# The formation energy and maximum zone-centre phonon frequency without LO shift of crystals that contain indium

Using UPET 0.3.1 and PET-MAD-S 1.6, we obtained the formation energy and maximum zone-centre phonon frequency without LO shift of 20 crystals that contain indium, listed in the table that follows. The mean atomic mass is not produced by the calculations but is fixed by the formula.

| crystal | mean atomic mass (u) | formation energy (eV/atom) | max. phonon at Γ, no LO shift (cm⁻¹) |
|---|---|---|---|
| Ti4InSnC2 (P-6m2) | 56 | −0.833 | 591.94 |
| In2Cu2Se3S (C2) | 78 | −0.579 | 290.46 |
| GaInSe2 (P4/mmm) | 86 | −0.452 | 156.77 |
| In2Au2SeS3 (C2) | 100 | −0.446 | 335.34 |
| GaIn3Te2Se2 (F222) | 103 | −0.406 | 214.47 |
| YIn4N5 (R-3m) | 62 | −0.370 | 581.17 |
| AlIn2SbN2 (I-4m2) | 68 | −0.344 | 654.27 |
| In8SbAsP6 (Cm) | 81 | −0.337 | 326.65 |
| In5SbAsP3 (R3m) | 86 | −0.317 | 326.33 |
| GaIn3Sb2As2 (Cm) | 101 | −0.298 | 235.91 |
| In3Sb2As (I-4m2) | 110 | −0.267 | 195.58 |
| Al3GaIn2Sb6 (Cm) | 93 | −0.230 | 314.37 |
| AlGa3In2Sb6 (Pmm2) | 100 | −0.226 | 315.53 |
| In2TeS2 (I4/mmm) | 84 | −0.179 | 259.96 |
| InAg2Au (P4/mmm) | 132 | −0.100 | 143.22 |
| InCuPd2 (P-6m2) | 98 | −0.098 | 199.89 |
| InCuAu2 (Heusler) | 143 | −0.089 | 136.22 |
| Ga2In2SbN3 (Pm) | 67 | −0.060 | 661.11 |
| InBSb2 (P-4m2) | 92 | 0.287 | 509.35 |
| InBSbN (Cm) | 65 | 0.340 | 1475.64 |

On the whole, the mean atomic mass falls as the maximum zone-centre phonon frequency without LO shift rises. Compare In2Au2SeS3 and In2TeS2. In2Au2SeS3 has the higher maximum zone-centre phonon frequency without LO shift, 335.34 cm⁻¹ against 259.96 cm⁻¹, yet the mean atomic mass of In2Au2SeS3, at 100 u, is higher than the 84 u of In2TeS2. Another case runs against the tendency as well. Although the maximum zone-centre phonon frequency without LO shift of AlGa3In2Sb6 (315.53 cm⁻¹) is higher than that of GaInSe2 (156.77 cm⁻¹), the mean atomic mass of AlGa3In2Sb6 is higher than that of GaInSe2, with 100 u against 86 u.